The table lists the calculated maximum gap near the Fermi level and maximum atomic spin moment of 7 point defects in crystals that contain chlorine, obtained with LDA in VASP 6.6.1. Before the calculations, each structure was relaxed with PBE.

| crystal | crystal structure | defect | max. gap near the Fermi level (eV) | max. spin moment of an atom (μB) |
|---|---|---|---|---|
| AlCl3 | – | Cd-doped, sheet, cell of 32 atoms | 4.65 | 0.1 |
| CsRbCl2O6 | R3m | Se-doped, cell of 30 atoms | 4.11 | 0.2 |
| LiCl | wurtzite | Te-doped, cell of 48 atoms | 3.50 | 0.4 |
| Cs2PtCl6 | Fm-3m | Te-doped, cell of 36 atoms | 0.59 | 0.4 |
| Li3BrCl2 | P3m1 | Se-doped, cell of 48 atoms | 3.45 | 0.5 |
| NaScCl4 | Pbcn | Se-doped, cell of 24 atoms | 2.09 | 0.5 |
| LuBi2ClO4 | P4/mmm | 12.5% Ti | 1.68 | 0.6 |

A larger maximum gap near the Fermi level mostly goes with a smaller maximum atomic spin moment. Compared with Te-doped Cs2PtCl6, Se-doped Li3BrCl2 has the larger maximum gap near the Fermi level (3.45 eV against 0.59 eV), yet its maximum atomic spin moment is larger, at 0.5 μB against 0.4 μB.